Worked example with crystals of space group C2: longitudinal speed of sound, Young's modulus, mean nearest-neighbour distance and transverse speed of sound

In this example, UPET and PET-MAD-S 1.6 were used to calculate the longitudinal speed of sound, Young's modulus, mean nearest-neighbour distance and transverse speed of sound for 12 crystals of space group C2, and the results are collected in the table below.

| crystal | longitudinal speed of sound (km/s) | Young's modulus (GPa) | mean nearest-neighbour distance (Å) | transverse speed of sound (km/s) |
|---|---|---|---|---|
| GeSn3F8 | 2.3 | 17.22 | 2.03 | 1.2 |
| TaNbN2 | 6.8 | 425.52 | 2.08 | 4.0 |
| Sc2In2P3F3 | 4.5 | 51.45 | 2.27 | 2.2 |
| Cu4SiSn3P8 | 4.9 | 60.59 | 2.31 | 2.2 |
| Al2In2SeS5 | 5.6 | 93.25 | 2.47 | 2.9 |
| Al3In4As7 | 4.6 | 80.19 | 2.52 | 2.5 |
| Ta4As3P | 4.9 | 243.75 | 2.57 | 2.8 |
| Nb3WSi2 | 6.0 | 282.49 | 2.57 | 3.5 |
| TiTaSi2Ge2 | 6.0 | 261.23 | 2.57 | 3.7 |
| AlGa2In3Sb4P2 | 4.2 | 70.54 | 2.58 | 2.3 |
| Ga2In4Sb3As3 | 3.9 | 66.99 | 2.59 | 2.2 |
| Zn2Ga3InTe8 | 3.3 | 51.12 | 2.66 | 1.9 |

Looking down the column, Zn2Ga3InTe8 has the largest mean nearest-neighbour distance in the table (2.66 Å), while GeSn3F8 has the smallest (2.03 Å). It is worth checking whether longitudinal speed of sound and mean nearest-neighbour distance are related. For these crystals, no clear link can be seen.